### Calculated Debye temperature, mean nearest-neighbour distance and Poisson's ratio for crystals of space group Pm

In this section we compare 14 crystals of space group Pm. With PET-OMAD-S in UPET 0.3.1, we calculate their Debye temperature, mean nearest-neighbour distance and Poisson's ratio, which the table lists.

| crystal | elastic Debye temperature (K) | mean nearest-neighbour distance (Å) | Poisson's ratio |
|---|---|---|---|
| InCuAgSn | 152 | 2.701 | 0.4119 |
| Sn2Pb6TeSe7 | 183 | 3.012 | 0.2979 |
| LaLu4Sc3S12 | 257 | 2.585 | 0.3299 |
| BaSr3Br2N2 | 259 | 2.767 | 0.2565 |
| AlCu2Ag | 281 | 2.565 | 0.3826 |
| Si5Sn3 | 313 | 2.436 | 0.2879 |
| Pt2Ir2Si3Ge | 328 | 2.414 | 0.3282 |
| Ti5Pt3Si8 | 340 | 2.478 | 0.3529 |
| Zr2HfTiSi3Ge | 451 | 2.573 | 0.2392 |
| Sc4AlGa3N8 | 455 | 1.969 | 0.3473 |
| Mo4SiGe7 | 480 | 2.564 | 0.2358 |
| AlGaIn2N4 | 495 | 1.967 | 0.2953 |
| HfTi2NbSi8 | 549 | 2.510 | 0.2249 |
| Al2GaBP2N2 | 641 | 1.867 | 0.2730 |

At 3.012 Å, the mean nearest-neighbour distance of Sn2Pb6TeSe7 is the largest mean nearest-neighbour distance in the table. The smallest mean nearest-neighbour distance belongs to Al2GaBP2N2, with 1.867 Å. As a rule, the table shows a lower Debye temperature for crystals whose mean nearest-neighbour distance is larger. Mo4SiGe7 does not follow this trend. Its mean nearest-neighbour distance is larger than that of Pt2Ir2Si3Ge (2.564 Å against 2.414 Å), but its Debye temperature is higher (480 K against 328 K). LaLu4Sc3S12 and Mo4SiGe7 have nearly the same mean nearest-neighbour distance (2.585 Å and 2.564 Å), but their Debye temperatures differ clearly (257 K and 480 K).

Calculations of this kind do not show whether all of these crystals can be made, and some of them exist only on paper.